Below are formation energy, effective electron mass and volume per atom of 7 crystals of space group Cm. The values come from PBE calculations run in Quantum ESPRESSO. Atomic masses were taken from the formulas. They are not calculation output. Whether all of these crystals can be made is not settled by calculations of this kind. Some are known only on paper.

| crystal | formation energy (eV/atom) | mean atomic mass (u) | electron mass (mₑ) | volume per atom (Å³) |
|---|---|---|---|---|
| Zn4CdO5 | -1.31 | 45 | 0.1 | 13.117 |
| Bi2Sb2Te3Se3 | -0.24 | 128 | 0.1 | 33.189 |
| Zn3AlGa2Tl3O12 | -1.39 | 56 | 0.1 | 12.570 |
| Y2Sc3InN6 | -1.44 | 43 | 0.3 | 12.829 |
| MgH4BrClO2 | -1.31 | 20 | 0.4 | 14.784 |
| Al2SiGeO7 | -2.50 | 24 | 0.5 | 10.743 |
| Y2ScNbO7 | -3.32 | 39 | 3.3 | 16.061 |

As a rule, the effective electron mass is smaller in crystals whose mean atomic mass is higher. An exception: Y2ScNbO7 has a higher mean atomic mass than MgH4BrClO2 (39 u, 20 u), while its effective electron mass of 3.3 mₑ is larger than the 0.4 mₑ of MgH4BrClO2.